The table below lists the formation energy and mean nearest-neighbour distance of 16 crystals that contain silicon, which I calculated with PBE in VASP 6.6.1.

```
crystal         structure  formation energy (eV/atom)  mean nearest-neighbour distance (Å)
Hf3Si3N8             Imm2                       -1.06                                1.810
Ti3Ir3Si2Ge           P-6                       -0.89                                2.507
Pt4SiGe              C2/m                       -0.38                                2.455
SiSeS          I2_12_12_1                       -0.52                                2.209
Ni2RuSi6           I4/mmm                       -0.36                                2.372
HfTi2IrSi4             Pm                       -0.62                                2.513
CeCo2SiGe            I4mm                       -0.67                                2.462
WMoSi4               Cmme                       -0.42                                2.605
NiMoSi       half-Heusler                        0.02                                2.427
PtWSi                Pnma                       -0.28                                2.398
Si2GeSn2CN8            Pm                        0.02                                1.723
Pt2Ru2Si3Ge            Pm                       -0.59                                2.440
Ni2Ir2SiGe          P-6m2                       -0.30                                2.442
Pt2Ir2Si3Ge            Pm                       -0.66                                2.427
Na2Al2SiSn           P4mm                       -0.10                                2.835
Si3SnO8              Immm                       -2.25                                1.813
```

I see no clear relation between mean nearest-neighbour distance and formation energy in this table. Hf3Si3N8 and Si3SnO8 have nearly the same mean nearest-neighbour distance (1.810 Å and 1.813 Å) but clearly different formation energies: -1.06 eV/atom and -2.25 eV/atom.